# Sheets that contain sulfur: layer spacing, band gap and mean nearest-neighbour distance

For 8 sheets that contain sulfur, the layer spacing, band gap and mean nearest-neighbour distance were calculated with PBE+D3. The calculations were done in CP2K. The table shows the results.

\begin{tabular}{lrrrr}
\hline
crystal & form & layer spacing (Å) & band gap (eV) & mean nearest-neighbour distance (Å) \\
\hline
SnS2 & 5 layers & 5.82 & 1.189 & 2.61 \\
Cd2SbPS6 & 2 layers & 6.66 & 1.106 & 2.32 \\
In2SeS & 3 layers & 8.28 & 0.871 & 2.61 \\
SnSeS & 3 layers & 6.05 & 0.725 & 2.67 \\
Sn2Se3S & 2 layers & 6.07 & 0.686 & 2.70 \\
Bi2Se2S & 2 layers & 9.50 & 0.543 & 2.90 \\
Sb2S3 & 3 layers & 9.24 & 0.451 & 2.72 \\
Al2CuS4 & parallel, S over Cu & 11.91 & 0.000 & 2.27 \\
\hline
\end{tabular}

The largest layer spacing in the table belongs to Al2CuS4 (11.91 Å). The smallest layer spacing belongs to SnS2 (5.82 Å). The band gap and the layer spacing seem to move in opposite directions. There may be exceptions to this.

The trend does not hold for Cd2SbPS6 and SnSeS. Cd2SbPS6 has a band gap of 1.106 eV, while SnSeS has 0.725 eV. However, Cd2SbPS6 has a layer spacing of 6.66 Å, which is larger than the 6.05 Å of SnSeS. The tendency also fails for In2SeS and Sn2Se3S. In2SeS has a band gap of 0.871 eV, while Sn2Se3S has 0.686 eV. So In2SeS has the larger band gap. Its layer spacing is larger, though, with 8.28 Å against 6.07 Å for Sn2Se3S.